### Computed lattice parameter a, effective electron mass and minimum direct gap of selected crystals of space group Fm-3m that contain oxygen

Listed are 14 crystals of space group Fm-3m that contain oxygen with their lattice parameter a, effective electron mass and minimum direct gap, as calculated by PBEsol in VASP.

```
crystal     a (Å)  electron mass (mₑ)  minimum direct gap (eV)
TaInSn2O6    8.16               0.254                    1.863
Ca2AlSbO6    7.66               0.331                    2.685
Rb2NbSbO6    8.04               0.338                    1.983
Sr2ZrPbO6    8.35               0.377                    2.743
Sr2MgSO6     7.51               0.421                    2.226
BaSrHf2O6    8.25               0.455                    3.590
SrCaZr2O6    8.24               0.494                    3.279
Na6S2ClO8F  10.07               0.541                    4.828
CaTi2GeO6    7.68               0.553                    1.950
Ca2LaNbO6    8.51               0.571                    3.014
La2YAlO6     7.99               0.625                    2.875
La2HfZnO6    8.02               0.636                    2.304
Ca6HfO8      9.49               0.680                    4.076
La2ScInO6    8.15               0.697                    2.889
```

The largest lattice parameter a in the table is found for Na6S2ClO8F (10.07 Å), the smallest for Sr2MgSO6 (7.51 Å). A general tendency is seen: as the minimum direct gap becomes larger, the lattice parameter a mostly becomes larger too. An exception is seen for Ca2AlSbO6 and TaInSn2O6: Ca2AlSbO6 has the larger minimum direct gap of the two (2.685 eV against 1.863 eV), yet its lattice parameter a is smaller (7.66 Å against 8.16 Å). Some of the crystals considered exist only on paper. Calculations of this kind do not settle whether all of them can be made.